# Lattice parameter b, band gap, volume per atom and density of crystals of space group Cm that contain phosphorus

The table below lists the lattice parameter b, band gap, volume per atom and density of 10 crystals of space group Cm that contain phosphorus, calculated with revPBE+D3(BJ) in CP2K. revPBE+D3(BJ) typically underestimates band gaps compared with measurement.

| crystal | b (Å) | band gap (eV) | volume per atom (Å³) | density (g/cm³) |
|---|---|---|---|---|
| GaIn2Sb2P | 4.36 | 0.000 | 29.19 | 5.4 |
| Al6As2PN3 | 3.47 | 0.291 | 14.74 | 3.6 |
| GaInP2 | 3.98 | 1.056 | 22.55 | 4.5 |
| AlGa3In2P6 | 3.93 | 1.382 | 21.63 | 4.2 |
| Ge2SnPbAs2P2 | 3.75 | 0.000 | 20.94 | 6.8 |
| GaAlP2 | 3.83 | 1.695 | 19.86 | 3.3 |
| GeSnAsP | 3.74 | 0.000 | 20.44 | 6.0 |
| In4SbAs2P | 4.34 | 0.000 | 28.95 | 5.5 |
| AlIn2AsP2 | 4.08 | 1.038 | 24.19 | 4.5 |
| Ga2AsP | 3.91 | 1.069 | 21.25 | 4.8 |

Of the crystals in the table, GaIn2Sb2P has the largest lattice parameter b, at 4.36 Å, and Al6As2PN3 has the smallest, at 3.47 Å. There is a broad tendency for the volume per atom to follow the lattice parameter b, so that a larger lattice parameter b mostly comes with a larger volume per atom. Not every pair follows it, however. For GaAlP2 the lattice parameter b is 3.83 Å and for Ge2SnPbAs2P2 it is 3.75 Å, so GaAlP2 has the larger lattice parameter b, but its volume per atom of 19.86 Å³ is smaller than the 20.94 Å³ found for Ge2SnPbAs2P2. The 5 crystals that contain indium have a mean lattice parameter b of 4.14 Å, while the remaining ones average 3.74 Å.